## Calculated surface energy and mean nearest-neighbour distance for films with (11-20) faces

The surface energy and mean nearest-neighbour distance shown here were obtained from SevenNet-0 calculations in SevenNet for 11 films with (11-20) faces.

```
crystal          crystal structure    film  surface energy (J/m²)  mean nearest-neighbour distance (Å)
MgHgTeSe(11-20)                R3m  11.1 Å                  0.213                                2.687
LaCu2(11-20)                P6/mmm   6.4 Å                  0.947                                2.639
ZrHf2CN(11-20)                 R3m   9.7 Å                  2.014                                2.159
V2AsC(11-20)              P6_3/mmc   4.6 Å                  2.039                                2.117
In2SbP(11-20)                  R3m   6.5 Å                  0.339                                2.643
La2O3(11-20)                 P-3m1   7.8 Å                  0.870                                2.307
ScAlN2(11-20)                 P3m1   5.0 Å                  1.399                                1.895
HfTiNbN3(11-20)               P3m1   9.3 Å                  2.038                                2.087
TaNbC(11-20)                  P3m1   4.7 Å                  2.786                                2.114
NaLuS2(11-20)                 R-3m   3.9 Å                  0.644                                2.583
MnNiGe(11-20)             P6_3/mmc   8.2 Å                  1.206                                2.445
```

I found that a higher surface energy usually went together with a smaller mean nearest-neighbour distance. An exception to this was V2AsC(11-20): its surface energy (2.039 J/m²) was higher than that of ScAlN2(11-20) (1.399 J/m²), but its mean nearest-neighbour distance (2.117 Å) was larger than that of ScAlN2(11-20) (1.895 Å).